The table below lists the minimum optical phonon frequency, density of states near the Fermi level and transverse speed of sound of 13 crystals of three elements, calculated with PBEsol in the unnamed code.

| crystal | min. optical phonon at Γ (cm⁻¹) | DOS within 0.2 eV of the Fermi level (states/eV per atom) | transverse speed of sound (km/s) |
|---|---|---|---|
| GaInSe3 (R32) | 46 | 0.13 | 1.74 |
| TiPdSi2 (Pmmm) | 91 | 0.47 | 2.19 |
| CoCuSn2 (P-3m1) | 136 | 0.64 | 2.35 |
| HfIrSi (P-62m) | 59 | 0.46 | 2.88 |
| Ti3Al2Mo3 (R32) | 98 | 1.17 | 3.04 |
| NiRhRu2 (P3m1) | 119 | 1.19 | 3.38 |
| Sr2AlO4 (I4/mmm) | 123 | 1.05 | 3.49 |
| Hf3VN4 (Pmmm) | 109 | 0.42 | 3.61 |
| ZrHf3N4 (Cmmm) | 119 | 0.32 | 3.64 |
| TaMoN2 (Pmma) | 138 | 0.43 | 3.88 |
| Ta3NbC4 (I4/mmm) | 139 | 0.33 | 4.26 |
| VMo2N3 (R32) | 254 | 0.50 | 5.23 |
| Ti2VC3 (P-3m1) | 197 | 0.33 | 6.27 |

The highest transverse speed of sound belongs to Ti2VC3, at 6.27 km/s. The lowest belongs to GaInSe3, at 1.74 km/s. In most cases, the crystal with the higher transverse speed of sound also has the higher minimum optical phonon frequency. Compare Hf3VN4 and CoCuSn2: Hf3VN4 has a higher transverse speed of sound, 3.61 km/s against 2.35 km/s, and still its minimum optical phonon frequency of 109 cm⁻¹ is lower than the 136 cm⁻¹ of CoCuSn2.